Listed below are the surface energy, maximum atomic spin moment, density of states near the Fermi level and mean nearest-neighbour distance of 19 films with (10-10) faces, each of them calculated at the PBE level with VASP 6.6.1.

| crystal | crystal structure | film | surface energy (J/m²) | max. spin moment of an atom (μB) | DOS within 0.2 eV of the Fermi level (states/eV per atom) | mean nearest-neighbour distance (Å) |
|---|---|---|---|---|---|---|
| MnCdTe2(10-10) | P-3m1 | 14.7 Å | 0.267 | 4.2 | 0.304 | 2.91 |
| CrTe(10-10) | NiAs type | 10.7 Å | 0.417 | 3.7 | 0.456 | 2.83 |
| MnTe(10-10) | NiAs type | 3.7 Å | 0.436 | 3.9 | 0.719 | 2.83 |
| MnNiTe2(10-10) | P-3m1 | 3.5 Å | 0.401 | 3.9 | 0.698 | 2.68 |
| FeTe(10-10) | NiAs type | 10.7 Å | 0.576 | 2.3 | 1.106 | 2.57 |
| Al2Co(10-10) | P-3m1 | 7.1 Å | 1.164 | 1.5 | 0.763 | 2.53 |
| CoRh(10-10) | NiAs type | 6.9 Å | 1.927 | 1.9 | 1.405 | 2.52 |
| NiPd(10-10) | R-3m | 3.9 Å | 1.665 | 0.9 | 1.734 | 2.49 |
| FePd(10-10) | R-3m | 4.7 Å | 1.561 | 3.0 | 0.796 | 2.49 |
| CoPd(10-10) | R-3m | 6.2 Å | 1.607 | 2.0 | 1.242 | 2.49 |
| CoRu(10-10) | P-3m1 | 4.6 Å | 2.410 | 1.8 | 1.418 | 2.47 |
| Ni2Pd(10-10) | CdI2 type | 6.9 Å | 1.756 | 0.9 | 1.659 | 2.45 |
| Co2Rh(10-10) | CdI2 type | 11.3 Å | 2.208 | 1.9 | 1.299 | 2.45 |
| FeGe(10-10) | P6/mmm | 14.3 Å | 1.438 | 2.1 | 0.692 | 2.44 |
| Co2Pd(10-10) | CdI2 type | 9.1 Å | 1.855 | 2.0 | 1.051 | 2.44 |
| Co(10-10) | hcp | 6.5 Å | 2.276 | 1.8 | 1.000 | 2.43 |
| Ni(10-10) | hcp | 6.5 Å | 1.959 | 0.7 | 2.013 | 2.42 |
| FeNi(10-10) | R-3m | 3.6 Å | 2.210 | 2.9 | 1.212 | 2.41 |
| FeSe(10-10) | wurtzite | 6.8 Å | −0.435 | 1.7 | 1.014 | 2.32 |

- The largest maximum atomic spin moment in the table is found for MnCdTe2(10-10), namely 4.2 μB, and the smallest for Ni(10-10), namely 0.7 μB.
- The density of states near the Fermi level and the maximum atomic spin moment tend to run in opposite directions here: a higher density of states near the Fermi level usually goes together with a smaller maximum atomic spin moment.
- An exception can be seen in CoPd(10-10) compared with Al2Co(10-10), since CoPd(10-10) has a higher density of states near the Fermi level (1.242 states/eV per atom as opposed to 0.763 states/eV per atom) but a larger maximum atomic spin moment (2.0 μB as opposed to 1.5 μB).